The table lists the work function and density of states near the Fermi level of 13 films with (0001) faces. All values were calculated with LDA in Quantum ESPRESSO.

| crystal | crystal structure | film | work function (eV) | DOS within 0.2 eV of the Fermi level (states/eV per atom) |
|---|---|---|---|---|
| MnW3(0001) | R-3m | 3.6 Å | 4.6 | 1.057 |
| Ru3Mo(0001) | P6_3/mmc | 10.7 Å | 5.0 | 0.933 |
| GaIn2Ni2(0001) | – | 10 Å, Ga at the surface | 4.9 | 0.433 |
| Ni(0001) | hcp | 8.0 Å | 5.5 | 1.923 |
| Mg3Mn3Ir2(0001) | – | 8 Å, Mg at the surface | 4.3 | 0.915 |
| Ru(0001) | hcp | 4.3 Å | 5.4 | 1.289 |
| AlIn2Ni2(0001) | – | 10 Å, Al at the surface | 4.5 | 0.358 |
| Ti(0001) | hcp | 20.4 Å | 4.7 | 1.289 |
| In2Ni2Ge(0001) | – | 10 Å, Ge at the surface | 4.9 | 0.434 |
| Mn3Al3Ir2(0001) | – | 8 Å, Al at the surface | 4.8 | 0.864 |
| In3Ni2(0001) | – | 10 Å, In at the surface | 4.4 | 0.452 |
| Mn3Ir(0001) | – | 8 Å, Mn at the surface | 5.3 | 1.133 |
| La(0001) | – | 9 Å, La at the surface | 3.4 | 1.953 |

Of all entries, Ni(0001) has the largest work function (5.5 eV) and La(0001) the smallest work function (3.4 eV). Knowing the work function of a crystal in this table says little about its density of states near the Fermi level.